**Crystals of four elements: calculated degrees of spin polarisation near the Fermi level**

The degrees of spin polarisation near the Fermi level given below for 14 crystals of four elements were obtained from BLYP calculations performed with Quantum ESPRESSO. The crystal structures had previously been relaxed with PBEsol. The mean atomic mass listed in the table is not a calculated quantity but follows directly from the chemical formula.

| crystal | structure | degree of spin polarisation (%) | mean atomic mass (u) |
|---|---|---|---|
| MnWSeS | P3m1 | 0.31 | 87 |
| CoNiSb2O6 | P4mm | 16.76 | 46 |
| Fe3NiCuPt | Pm | 57.36 | 81 |
| FeCoCuPd | Pmmm | 63.50 | 71 |
| Cs2HfVBr6 | P-3m1 | 94.37 | 97 |
| Cs2HfTiBr6 | P-3m1 | 16.73 | 97 |
| Ba2TaRuO6 | Fm-3m | 85.22 | 65 |
| YTiAl2O6 | P4/mmm | 99.92 | 29 |
| CoNiBi2O6 | P4mm | 36.72 | 63 |
| MnFe3NiPt | Pm | 13.52 | 79 |
| Al3CoNiRh | P4mm | 11.07 | 50 |
| MnMoSeS | P3m1 | 9.51 | 65 |
| Mg2Fe3Co3C2 | P4mm | 70.06 | 42 |
| MnCrSeS | P3m1 | 14.68 | 54 |

Across the table, the degree of spin polarisation near the Fermi level is highest for YTiAl2O6 (99.92 %) and lowest for MnWSeS (0.31 %). For the crystals considered here, knowing the degree of spin polarisation near the Fermi level gives little indication of the mean atomic mass. A similar degree of spin polarisation near the Fermi level does not imply a similar mean atomic mass: CoNiSb2O6 and Cs2HfTiBr6 have a degree of spin polarisation near the Fermi level of 16.76 % and 16.73 % respectively, whereas their mean atomic masses are 46 u and 97 u. Averaged over the 4 crystals that contain manganese, the degree of spin polarisation near the Fermi level is 9.50 %. For the other crystals the average is 55.17 %. The values MnCrSeS 14.68 %, MnMoSeS 9.51 %, MnWSeS 0.31 % show a monotonic decrease in the degree of spin polarisation near the Fermi level as the varying element descends its group.